Computed maximum atomic spin moment and band gap on the k-point mesh for crystals of four elements

I computed the maximum atomic spin moment and band gap on the k-point mesh for 11 crystals of four elements with PBE+U, using VASP, and collect the results in the following table. Zero stands for any gap under 0.1 eV.

| crystal | max. spin moment of an atom (μB) | gap on the k-point mesh (eV) |
|---|---|---|
| K3Fe2NiF9 (P4/mmm) | 3.8 | 2.52 |
| Ni4B3BiO10 (Cm) | 1.8 | 2.65 |
| VZnTl2F7 (Ima2) | 1.9 | 2.33 |
| V2ZnPb3O9 (P-3m1) | 0.0 | 1.73 |
| Ca4EuZn5Ge5 (P3m1) | 6.7 | 0.00 |
| Mg2VP2O9 (I4cm) | 1.1 | 3.06 |
| Cs2RbCrO3 (P2_1/c) | 2.9 | 1.22 |
| NaTi3FeO8 (Cm) | 4.3 | 2.55 |
| Ca3Mn4BiO12 (Pm) | 3.5 | 0.00 |
| Y2MgCrO6 (P2_1/c) | 2.1 | 1.11 |
| Sr4TiV3O12 (C2/m) | 1.0 | 0.00 |

No clear tendency links the band gap on the k-point mesh to the maximum atomic spin moment among these crystals.